I calculated the band gap, density and mean nearest-neighbour distance of 14 crystals that contain indium with r2SCAN, using VASP, and the table lists the results. The column of mean atomic mass needs no calculation, since the formula fixes it.

\begin{tabular}{lrrrr}
\hline
crystal & band gap (eV) & density (g/cm³) & mean atomic mass (u) & mean nearest-neighbour distance (Å) \\
\hline
SrIn4 (I4/mmm) & 0.0 & 6.212 & 109.4 & 3.04 \\
In2NiAg (P3m1) & 0.0 & 8.575 & 99.1 & 2.69 \\
LaInO (P4/nmm) & 0.0 & 6.256 & 89.9 & 2.63 \\
AlIn3As4 (P-43m) & 0.7 & 5.173 & 83.9 & 2.54 \\
MgTaInC (P-6m2) & 0.0 & 8.397 & 83.0 & 2.41 \\
Mg4GaInAg2S8 (Amm2) & 2.4 & 3.437 & 47.1 & 2.41 \\
YSc2In3N6 (C2/m) & 2.3 & 6.662 & 50.6 & 2.28 \\
In4PN3 (Pmm2) & 0.0 & 6.221 & 66.5 & 2.22 \\
AlIn3P2N2 (Cmm2) & 0.0 & 5.123 & 57.7 & 2.16 \\
In2PbO4 (Ama2) & 2.9 & 6.417 & 71.5 & 2.08 \\
ZnIn2SnN4 (Pm) & 0.0 & 6.660 & 58.7 & 2.07 \\
Sc2GaInN4 (P-42m) & 2.0 & 4.903 & 41.3 & 2.04 \\
GaIn3H12 (R-3m) & 0.9 & 2.839 & 26.6 & 1.84 \\
InAsO4 (P3\_121) & 3.1 & 4.713 & 42.3 & 1.76 \\
\hline
\end{tabular}

Where one crystal has a higher mean atomic mass than another, its mean nearest-neighbour distance is usually larger too. The tendency does not hold for In2PbO4 and Mg4GaInAg2S8: with 71.5 u the mean atomic mass of In2PbO4 is higher than the 47.1 u of Mg4GaInAg2S8, while the mean nearest-neighbour distance of In2PbO4, 2.08 Å, is smaller than that of Mg4GaInAg2S8, 2.41 Å. No crystal here exceeds the mean nearest-neighbour distance of SrIn4, which is 3.04 Å, and none falls below that of InAsO4, which is 1.76 Å. Not all of these crystals need be possible to make, and calculations of this kind cannot settle the question. Some exist only on paper.